Table of minimum direct gaps, crystals of three elements

Calculations with PBEsol in PySCF gave minimum direct gaps for 13 crystals of three elements. The results are listed below. These calculations start from structures relaxed with another method, r2SCAN. The mean atomic mass is not a calculated result. It follows from the formula.

```
crystal   structure  mean atomic mass (u)  minimum direct gap (eV)
H4NF         P6_3mc                  6.17                      9.3
BaTiO3         P4mm                 46.64                      2.2
SrCa2P2       P-3m1                 45.94                      2.0
NbO2F        P4/mmm                 35.98                      1.9
SrCa2Sb2      P-3m1                 82.26                      1.6
ZnPbS2          R3m                 84.17                      1.4
Ca3ZnO4       Pm-3m                 31.20                      1.0
Ba2HfS4      I4/mmm                 83.06                      1.0
Cd3Se2S      Cmc2_1                 87.87                      0.6
TlAgTe         Pnma                146.62                      0.6
TlAgSe         Pnma                130.41                      0.5
Cd2TeSe       P-4m2                107.85                      0.3
InAgS2        I-42d                 71.70                      0.3
```

Where the mean atomic mass is higher, the minimum direct gap is mostly smaller. BaTiO3 does not follow this. Its mean atomic mass is higher than that of Ca3ZnO4, 46.64 u against 31.20 u. Yet its minimum direct gap is larger: 2.2 eV against 1.0 eV. ZnPbS2 and InAgS2 likewise do not follow the tendency. For ZnPbS2, the mean atomic mass is 84.17 u. For InAgS2, it is 71.70 u. The minimum direct gap is 1.4 eV for ZnPbS2 and 0.3 eV for InAgS2. So ZnPbS2 has the higher mean atomic mass, but its minimum direct gap is larger.